**Data on crystals of space group P3m1 that contain carbon: density, lattice parameter a and formation energy**

Calculated with PBEsol in VASP, the density, lattice parameter a and formation energy of 10 crystals of space group P3m1 that contain carbon are set out below. The mean atomic mass is not a calculated result but follows from the formula.

```
crystal     density (g/cm³)  a (Å)  mean atomic mass (u)  formation energy (eV/atom)
Ta4WCN4                15.2   2.93                  97.6                      -0.982
Ta4WMoC6               13.9   3.12                  89.6                      -0.399
Zr2Hf3W3C4             12.6   3.14                 109.8                      -0.267
Ta2Nb2CN3              11.8   2.98                  75.2                      -1.154
Ta5Ge3PbC3             10.7   3.21                 113.8                       0.231
TaNbVC3                 9.7   3.09                  60.1                      -0.581
Sn3C                    6.6   3.43                  92.0                       0.530
Ge4SnC                  5.6   3.86                  70.2                       0.525
In2CS                   5.5   3.79                  68.4                       0.259
Si5Ge6C                 4.1   3.80                  49.0                       0.235
```

On the whole, a higher formation energy goes with a larger lattice parameter a. The tendency does not hold for Sn3C and Si5Ge6C. Here the crystal with the higher formation energy, Sn3C (0.530 eV/atom against 0.235 eV/atom), has the smaller lattice parameter a (3.43 Å against 3.80 Å). Taking the 5 crystals that contain tantalum separately gives a mean lattice parameter a of 3.07 Å, while the remaining crystals average 3.60 Å.